For 8 crystals that contain carbon, the volume per atom and density were calculated with PBE, using the unnamed code. The values are given in the table below. Unlike the other columns, the mean atomic mass was not calculated but derived from the formula.

\begin{tabular}{lrrr}
\hline
crystal & mean atomic mass (u) & volume per atom (Å³) & density (g/cm³) \\
\hline
Si4C (I4\_1/a) & 24.9 & 15.9 & 2.6 \\
Sr2C (antifluorite) & 62.4 & 25.5 & 4.1 \\
HfC4 (P-3m1) & 45.3 & 11.0 & 6.8 \\
HfBeC2N (P4/mmm) & 45.1 & 9.4 & 8.0 \\
Hf2C5 (Pmmm) & 59.6 & 10.8 & 9.2 \\
PtC3 (Cu3Au type) & 57.8 & 9.7 & 9.9 \\
Hf5C3 (R-3m) & 116.1 & 17.6 & 11.0 \\
PtC (wurtzite) & 103.5 & 13.2 & 13.1 \\
\hline
\end{tabular}

Crystals with a higher mean atomic mass mostly have a higher density as well. An exception is found in Sr2C and HfBeC2N: Sr2C has the higher mean atomic mass of the two (62.4 u against 45.1 u), yet its density is lower than that of HfBeC2N (4.1 g/cm³ against 8.0 g/cm³).

Because density is the mean atomic mass divided by the volume per atom, the smaller density of Sr2C relative to HfBeC2N is explained by the room its atoms take up. Its volume per atom is 25.5 Å³, compared with 9.4 Å³ for HfBeC2N, which more than offsets its heavier atoms. The lowest density is obtained for Si4C, with 2.6 g/cm³, and the highest for PtC, with 13.1 g/cm³.

The densities obtained with PBE are usually slightly too low, since this method usually gives volumes slightly larger than measured.